# Table of density of states near the Fermi level and net spin moment per atom for films that contain manganese

The table below lists the density of states near the Fermi level and net spin moment per atom of 15 films that contain manganese, calculated with LDA in VASP 6.6.1.

\begin{tabular}{lrrrr}
\hline
crystal & crystal structure & film & DOS within 0.2 eV of the Fermi level (states/eV per atom) & net moment per atom (μB) \\
\hline
MnAl2Ni(110) & P4/mmm & 3.9 Å & 0.672 & 0.577 \\
MnCrGa2(110) & Heusler & 8.2 Å & 0.941 & 1.114 \\
MnZn2Ni(110) & P4/mmm & 5.6 Å & 0.621 & 0.727 \\
Mn3P2Te(100) & – & 8 Å, Te at the surface & 0.927 & 0.808 \\
Mg2MnZn3S6(110) & – & 7 Å, Mg at the surface & 0.200 & 0.377 \\
Mn5Al2Ga3(110) & – & 9 Å, Al at the surface & 0.678 & 1.110 \\
MnSe(001) & rock salt & 5.1 Å & 0.830 & 2.001 \\
Mn5Ga3Pt2(110) & – & 9 Å, Pt at the surface & 0.721 & 1.433 \\
MnGe(001) & P2\_13 & 6.9 Å & 0.715 & 0.860 \\
MnSiSb2(11-20) & P3m1 & 4.0 Å & 0.647 & 0.843 \\
MnZn3Sn2S6(110) & – & 7 Å, Sn at the surface & 0.260 & 0.359 \\
MnRh(110) & CsCl type & 16.7 Å & 0.999 & 1.925 \\
MnSi(001) & P2\_13 & 6.7 Å & 0.793 & 0.756 \\
MnNi2Sb(110) & Heusler & 4.2 Å & 0.847 & 1.083 \\
MnZnS2(110) & – & 7 Å, Mn at the surface & 0.458 & 1.070 \\
\hline
\end{tabular}

The density of states near the Fermi level ranges from 0.200 states/eV per atom for Mg2MnZn3S6(110) to 0.999 states/eV per atom for MnRh(110). In most cases, the crystal with the larger net spin moment per atom also has the higher density of states near the Fermi level.

Compare Mn5Al2Ga3(110) and Mn3P2Te(100): Mn5Al2Ga3(110) has a larger net spin moment per atom, 1.110 μB against 0.808 μB, and still its density of states near the Fermi level of 0.678 states/eV per atom is lower than the 0.927 states/eV per atom of Mn3P2Te(100). Splitting the table helps here: 3 crystals contain sulfur, with a mean density of states near the Fermi level of 0.306 states/eV per atom, while the other crystals average 0.783 states/eV per atom.